Here are 9 crystals that contain nitrogen with their formation energy and mean nearest-neighbour distance. These values come from vdW-DF3-opt2 calculations run in Quantum ESPRESSO.

| crystal | structure | formation energy (eV/atom) | mean nearest-neighbour distance (Å) |
|---|---|---|---|
| HfSi5N8 | I-4 | −1.15 | 1.7646 |
| Al3B3SbP2N3 | P31m | −0.66 | 1.8033 |
| AlN | P4_2/mnm | −1.55 | 1.8736 |
| Al3Ga2InN6 | P3m1 | −0.94 | 1.9309 |
| GaN | wurtzite | −0.61 | 1.9548 |
| GaN | zinc blende | −0.61 | 1.9567 |
| Al4PN3 | Pm-3m | −0.63 | 2.1925 |
| Ga2In4As3N3 | P3m1 | 0.03 | 2.2283 |
| Al4P3N | Pm-3m | −0.27 | 2.4385 |

Looking down the columns, crystals with a higher formation energy usually also show a larger mean nearest-neighbour distance. Compare GaN (wurtzite) with Al4PN3. Although GaN (wurtzite) has the higher formation energy, −0.61 eV/atom against −0.63 eV/atom, its mean nearest-neighbour distance of 1.9548 Å is smaller than that of Al4PN3, 2.1925 Å.